### Band gaps of crystals of space group C2/c that contain oxygen

For 15 crystals of space group C2/c that contain oxygen, the band gaps were calculated with r2SCAN, using VASP, and the results are collected in the following table. Relaxation of the crystal structures was carried out in advance with PBE. Of the quantities listed, only the mean atomic mass is independent of the calculations, since it is fixed by the formula.

| crystal | mean atomic mass (u) | band gap (eV) |
|---|---|---|
| Li2PbO3 | 44.8 | 1.4 |
| Li2TaNbO6 | 38.4 | 4.2 |
| MgZnGe2O6 | 33.1 | 3.0 |
| GaAuO3 | 62.9 | 1.6 |
| SiO2 | 20.0 | 6.2 |
| RbBiO2 | 81.6 | 2.5 |
| GeO2 | 34.9 | 4.0 |
| LiAuO2 | 59.0 | 1.5 |
| InAuO3 | 72.0 | 1.4 |
| NaSbO2 | 44.2 | 1.8 |
| CO2 | 14.7 | 7.6 |
| AlAuO3 | 54.4 | 1.7 |
| MgH2SeO5 | 20.6 | 4.1 |
| NaAlSi2O6 | 20.2 | 6.0 |
| CaNiSi2O6 | 25.1 | 3.1 |

As a rule, though with some exceptions, the crystals with a higher mean atomic mass are those with a smaller band gap. RbBiO2 departs from this tendency. Its mean atomic mass is higher than that of Li2PbO3 (81.6 u against 44.8 u), yet its band gap is larger (2.5 eV against 1.4 eV). Another such case is that of Li2TaNbO6 and CaNiSi2O6. The mean atomic mass of Li2TaNbO6, 38.4 u, is higher than that of CaNiSi2O6, 25.1 u, whereas the band gap of Li2TaNbO6 (4.2 eV) is larger than that of CaNiSi2O6 (3.1 eV). The series AlAuO3 1.7 eV, GaAuO3 1.6 eV, InAuO3 1.4 eV, in which one element descends its group, shows a band gap that decreases throughout.